# Computed values of band gaps for crystals that contain oxygen

Calculated values of the band gaps are given below for 11 crystals that contain oxygen. They were obtained with PBE0+D3(BJ)-ATM, using the unnamed plane-wave code. Relaxation of the crystal structures had been carried out with r2SCAN before the present calculations were made. No calculation enters the mean atomic mass, which is fixed by the formula of each crystal.

| crystal | mean atomic mass (u) | band gap (eV) |
|---|---|---|
| ZrHfNbVO8 (I-4) | 45.13 | 3.328 |
| Zr4GeO10 (Immm) | 39.83 | 3.440 |
| ZnGaIn3CdO8 (R3m) | 51.43 | 3.517 |
| NbVO5 (Cm) | 31.98 | 4.005 |
| TiO2 (P4_2/mnm) | 26.62 | 4.144 |
| Zr4TiO10 (Immm) | 38.18 | 4.174 |
| ZnAl3GaCdO8 (R3m) | 32.60 | 5.380 |
| SnSiO4 (P6_3mc) | 35.13 | 5.695 |
| Zr4HfO10 (Immm) | 46.89 | 5.765 |
| HfSiO4 (P6_3mc) | 45.10 | 7.062 |
| SiGeO4 (P6_3mc) | 27.45 | 7.071 |

Of all entries, the band gap of SiGeO4 is the largest, with 7.071 eV. The band gap of ZrHfNbVO8 is the smallest, with 3.328 eV. Within this set of crystals, the band gap shows no evident dependence on the mean atomic mass. The comparison of ZrHfNbVO8 with HfSiO4 is instructive. With a mean atomic mass of 45.13 u and 45.10 u, respectively, the two are almost alike in this respect, but their band gaps of 3.328 eV and 7.062 eV are clearly distinct.